## Computed band gap and effective hole mass of crystals that contain cadmium

The following table collects the calculated band gap and effective hole mass of 8 crystals that contain cadmium. The calculations were carried out in GPAW at the PW91 level. The geometries on which these values rest were obtained by relaxation with LDA. Mean atomic masses are included for reference. They are fixed by the formula and are not calculated quantities.

| crystal | band gap (eV) | hole mass (mₑ) | mean atomic mass (u) |
|---|---|---|---|
| Zn2Cd2Te3Se (R3m) | 0.4 | 0.161 | 102.2 |
| CaCdSi2O6 (C2/c) | 3.8 | 2.322 | 30.5 |
| MgZn4CdO6 (R3) | 1.0 | 0.547 | 41.2 |
| Mg3Cd4HgTe8 (Pm) | 1.0 | 0.236 | 109.0 |
| Zn4CdSnO6 (R3) | 1.6 | 0.670 | 49.1 |
| Mg3Cd4HgS8 (Pm) | 1.4 | 0.458 | 61.2 |
| Ca2MgCdSi4O12 (C2) | 4.5 | 2.495 | 26.1 |
| ZnCdHgTe3 (Imm2) | 0.4 | 0.094 | 126.9 |

The effective hole mass and the mean atomic mass tend to move in opposite directions across the table. An exception is Mg3Cd4HgTe8 compared with Zn2Cd2Te3Se. Although Mg3Cd4HgTe8 has the larger effective hole mass, 0.236 mₑ against 0.161 mₑ, its mean atomic mass of 109.0 u is higher than the 102.2 u of Zn2Cd2Te3Se. The mean effective hole mass is 1.509 mₑ over the 4 crystals that contain oxygen and 0.237 mₑ over the remaining ones. Band gaps calculated with PW91 are usually smaller than measured ones.